The table below gives the distance to the site's neighbours and change in volume per atom of 15 point defects in crystals that contain gallium, as calculated with PET-OMat-S in UPET.

```
crystal      crystal structure                                             defect  mean distance to neighbours (Å)  change in volume (%)
Ga5Sb2AsP2                 R3m                                             20% Zn                             2.59                -1.804
MgGa2SnAs4               I-42m                         Ge-doped, cell of 32 atoms                             2.53                 0.516
Al3Ga3SbAs5               P3m1                         Se-doped, cell of 36 atoms                             2.61                 0.670
NaGaSi2O6                 C2/c                         Cd-doped, cell of 40 atoms                             2.27                 3.784
Al5GaAs6                    Cm                         Ge-doped, cell of 36 atoms                             2.44                 0.243
TaGaO4                    P2/c                         Se-doped, cell of 24 atoms                             2.42                 6.634
Al3GaB2N6                 P31m                                             25% Hg                             2.22                 9.545
GaP                      I-4m2  6.25% Zn, +1.5% biaxial strain in the (001) plane                             2.38                -0.049
Al2Ga2AsP3                Amm2                                           12.5% Cd                             2.55                 1.411
GaIn2As3                  P3m1                         Sn-doped, cell of 24 atoms                             2.67                 0.699
GaIn3As4                   R3m                         Si-doped, cell of 32 atoms                             2.50                 0.027
AlGaAsN                    R3m                         Fe-doped, cell of 28 atoms                             1.92                -4.216
GaInAsP                     Cm                         Si-doped, cell of 24 atoms                             2.51                -0.385
Al2GaAs2P                 P3m1                          S-doped, cell of 24 atoms                             2.47                -0.944
AlGa2Sb2As                Imm2                         Se-doped, cell of 30 atoms                             2.63                -0.646
```

Of all crystals listed, Al3GaB2N6 with 25% Hg has the largest change in volume per atom, at 9.545 %, and Fe-doped AlGaAsN the smallest, at -4.216 %. In this table, the change in volume per atom does not follow the distance to the site's neighbours in any clear way. The distance to the site's neighbours is almost equal for Ge-doped Al5GaAs6 (2.44 Å) and Se-doped TaGaO4 (2.42 Å), whereas the change in volume per atom differs clearly, at 0.243 % against 6.634 %.